## Computed maximum gap near the Fermi level, change in volume per atom and distance to the site's neighbours of bromine-doped crystals

The table below lists the maximum gap near the Fermi level, change in volume per atom and distance to the site's neighbours of 11 bromine-doped crystals. All values were calculated with r2SCAN+D3(BJ)-ATM in the unnamed code.

| crystal | crystal structure | defect | max. gap near the Fermi level (eV) | change in volume (%) | mean distance to neighbours (Å) |
|---|---|---|---|---|---|
| In2Si2O7 | C2/m | Br-doped, cell of 44 atoms | 3.198 | 4.45 | 2.25 |
| SiO2 | I-42d | Br-doped, cell of 24 atoms | 3.329 | 8.61 | 2.42 |
| AlN | wurtzite | Br-doped, cell of 72 atoms | 4.379 | 2.79 | 2.45 |
| BaZrO3 | cubic perovskite | Br-doped, cell of 40 atoms | 3.547 | 3.26 | 2.51 |
| Cu2AgPS4 | Pmn2_1 | Br-doped, cell of 32 atoms | 0.827 | 2.84 | 2.63 |
| CdCu2GeS4 | Pmn2_1 | Br-doped, cell of 32 atoms | 0.237 | 2.39 | 2.65 |
| Mo2Te3Se | P3m1 | Br-doped, cell of 24 atoms | 0.563 | 0.85 | 2.66 |
| La2O3 | P-3m1 | Br-doped, cell of 45 atoms | 3.832 | 3.81 | 2.83 |
| AlCdBiTe | R3m | Br-doped, cell of 28 atoms | 0.370 | 1.08 | 2.91 |
| Sb2Te2Se | R-3m | Br-doped, cell of 35 atoms | 0.283 | 0.44 | 3.11 |
| As2Te3 | R-3m | Br-doped, cell of 35 atoms | 0.376 | 0.92 | 3.14 |

Where the maximum gap near the Fermi level is larger, the change in volume per atom is usually larger too. The tendency does not hold for Br-doped AlN and Br-doped In2Si2O7. Although the maximum gap near the Fermi level is larger for Br-doped AlN, at 4.379 eV compared with 3.198 eV, its change in volume per atom of 2.79 % is smaller than the 4.45 % of Br-doped In2Si2O7.

Among these crystals, Br-doped AlN reaches the largest maximum gap near the Fermi level. The crystal with the smallest maximum gap near the Fermi level is Br-doped CdCu2GeS4. For the 4 crystals that contain oxygen, the mean maximum gap near the Fermi level is 3.477 eV. It is 1.005 eV for all other crystals.